Crystals that contain aluminium: density and mean nearest-neighbour distance

For 9 crystals that contain aluminium, the density and mean nearest-neighbour distance were calculated with optB86b-vdW, using VASP 6.6.1. The results are given in the following table.

```
crystal       structure  density (g/cm³)  mean nearest-neighbour distance (Å)
AlPt7             Fm-3m             19.1                                 2.78
Al2CuPt3         P4/mmm             13.7                                 2.62
Al2RhRu          P4/mmm              8.0                                 2.59
Al2Pt      antifluorite              8.0                                 2.56
TaAlCN             P3m1              7.7                                 1.99
TiTaNbAl5        P4/mmm              5.8                                 2.80
InAlSb2             R3m              4.9                                 2.72
AlBN2              P3m1              3.3                                 1.65
ZnAl7            P4/mmm              3.2                                 2.84
```

Of all entries, AlPt7 has the highest density (19.1 g/cm³) and ZnAl7 the lowest (3.2 g/cm³). A plot of the density against the mean nearest-neighbour distance for these crystals would show no clear trend. For the 3 entries that contain platinum, the mean density comes to 13.6 g/cm³. The rest of the table averages 5.5 g/cm³.